**Sulfur-doped crystals that contain nitrogen: distance to the site's neighbours, change in volume per atom and substitution energy**

This table holds calculated distance to the site's neighbours, change in volume per atom and substitution energy for 9 sulfur-doped crystals that contain nitrogen. The method is SevenNet-l3i5, the program SevenNet.

```
crystal     crystal structure                     defect  mean distance to neighbours (Å)  change in volume (%)  substitution energy (eV)
Si4GeSnN8                  Pm  S-doped, cell of 28 atoms                            2.218                   2.6                     2.428
B3PC6N2                    P1  S-doped, cell of 48 atoms                            1.817                   2.7                     2.135
AlGa2In3N6                 Cm  S-doped, cell of 36 atoms                            2.337                   3.0                     0.036
ScN                 rock salt  S-doped, cell of 32 atoms                            2.431                   3.3                     0.791
Nb2N                    P-31m  S-doped, cell of 27 atoms                            2.350                   3.3                     1.741
GaN               zinc blende  S-doped, cell of 32 atoms                            2.264                   3.5                     0.873
Sc3InN4                  R-3m  S-doped, cell of 32 atoms                            2.472                   3.6                     0.853
Y3Sc2Al2N7                R3m  S-doped, cell of 42 atoms                            2.525                   3.7                    -0.349
YScAlN3                  P3m1  S-doped, cell of 24 atoms                            2.423                   5.1                     0.392
```

Distance to the site's neighbours and substitution energy tend to move in opposite directions, a larger distance to the site's neighbours mostly paired with a lower substitution energy. Against this tendency, S-doped Sc3InN4 has a larger distance to the site's neighbours than S-doped AlGa2In3N6 (2.472 Å against 2.337 Å) and yet a higher substitution energy (0.853 eV against 0.036 eV).

Similar distance to the site's neighbours does not mean similar substitution energy: S-doped AlGa2In3N6 and S-doped Nb2N have 2.337 Å and 2.350 Å, but 0.036 eV and 1.741 eV. The 3 crystals that contain aluminium have a mean substitution energy of 0.026 eV, the others one of 1.470 eV. Of all entries, S-doped Si4GeSnN8 has the highest substitution energy (2.428 eV) and S-doped Y3Sc2Al2N7 the lowest (-0.349 eV). All defects are neutral. Their energies assume that atoms are exchanged with the pure elements.